The table lists the band gap and lattice parameter a of 11 crystals with the zinc-blende structure. All values were calculated with RPBE+D3 in GPAW.

```
crystal  band gap (eV)  a (Å)
AlP              1.690   5.49
GaP              1.682   5.52
GaN              1.497   4.59
SiC              1.376   4.38
BP               1.270   4.54
BAs              1.236   4.81
InP              0.642   5.93
InSe             0.000   6.58
GaSe             0.000   6.17
GaSb             0.000   6.18
InSb             0.000   6.58
```

For the series BP 4.54 Å, AlP 5.49 Å, GaP 5.52 Å, InP 5.93 Å, where one element was replaced by the next heavier one in its group each time, the lattice parameter a rose throughout. Where the lattice parameter a was larger, the band gap was mostly smaller.

An example that did not follow was AlP against SiC. The lattice parameter a was 5.49 Å for AlP and 4.38 Å for SiC, yet the band gap of AlP (1.690 eV) was larger than that of SiC (1.376 eV). The mean lattice parameter a was 6.36 Å for the 3 crystals that contain indium and 5.21 Å for the rest.